# A table of crystals that contain chlorine with their formation energy, effective hole mass, band gap and volume per atom

For this exercise, the formation energy, effective hole mass, band gap and volume per atom of 9 crystals that contain chlorine were calculated with r2SCAN, using VASP 6.6.1, and collected in the table below.

\begin{tabular}{lrrrrr}
\hline
crystal & structure & formation energy (eV/atom) & hole mass (mₑ) & band gap (eV) & volume per atom (Å³) \\
\hline
SrCaPCl & P4/mmm & -1.829 & 0.238 & 0.4 & 27.173 \\
In5PS4Cl2 & Amm2 & -0.549 & 0.471 & 1.2 & 28.343 \\
CsRbTl2Cl6 & F-43m & -1.516 & 0.609 & 1.2 & 34.471 \\
CsKAgSbCl6 & F-43m & -1.459 & 0.396 & 1.6 & 30.068 \\
Tl3BiCl6 & Fm-3m & -1.087 & 0.194 & 1.8 & 36.000 \\
CdCl2 & rutile & -1.323 & 1.708 & 3.1 & 25.466 \\
Na3BrCl2 & P-6m2 & -1.980 & 1.121 & 4.7 & 23.387 \\
ZnCl2 & Pna2\_1 & -1.361 & 1.402 & 4.7 & 25.242 \\
Cs2SiCl3F3 & Fmm2 & -2.594 & 1.537 & 5.3 & 26.167 \\
\hline
\end{tabular}

When the crystals were compared by band gap and by effective hole mass, a larger band gap was mostly matched by a larger effective hole mass. This did not hold for Tl3BiCl6 and In5PS4Cl2. Although the band gap was larger for Tl3BiCl6 (1.8 eV) than for In5PS4Cl2 (1.2 eV), the effective hole mass of Tl3BiCl6 (0.194 mₑ) was smaller than that of In5PS4Cl2 (0.471 mₑ). The band gap was largest for Cs2SiCl3F3 and smallest for SrCaPCl, with values of 5.3 eV and 0.4 eV.